Calculations with PET-OMat-S, run in UPET, provide the minimum optical phonon frequency, bulk modulus and elastic constant C13 of the 9 crystals of space group I4mm below.

| crystal | min. optical phonon at Γ (cm⁻¹) | bulk modulus (GPa) | C13 (GPa) |
|---|---|---|---|
| TiTaVC3 | 173.40 | 276.1 | 123.57 |
| Hf2TiNb2C5 | 97.58 | 253.0 | 110.67 |
| Fe2Co2Ni3 | 91.12 | 157.2 | 124.54 |
| WMoN2 | 90.91 | 227.0 | 130.38 |
| Hf4Ti3C3N4 | 74.35 | 246.7 | 115.78 |
| Fe2Co2Pd3 | 72.77 | 160.3 | 144.52 |
| CdRhGe3 | 59.31 | 78.2 | 61.12 |
| Fe2Co2Pt3 | 57.00 | 192.5 | 166.36 |
| LaGa3Rh | 53.55 | 77.8 | 69.23 |

TiTaVC3 shows the highest minimum optical phonon frequency in the table, at 173.40 cm⁻¹, while LaGa3Rh shows the lowest minimum optical phonon frequency, at 53.55 cm⁻¹. The table shows a tendency for the bulk modulus to be higher when the minimum optical phonon frequency is higher. Against the trend, the bulk modulus of Fe2Co2Ni3 is lower than that of Hf4Ti3C3N4, 157.2 GPa against 246.7 GPa, although its minimum optical phonon frequency is higher, 91.12 cm⁻¹ against 74.35 cm⁻¹. The minimum optical phonon frequency drops steadily along Fe2Co2Ni3 91.12 cm⁻¹, Fe2Co2Pd3 72.77 cm⁻¹, Fe2Co2Pt3 57.00 cm⁻¹, where a single element descends its group. Among the crystals that contain carbon, 3 in number, the minimum optical phonon frequency averages 115.11 cm⁻¹. Among the rest it averages 70.78 cm⁻¹.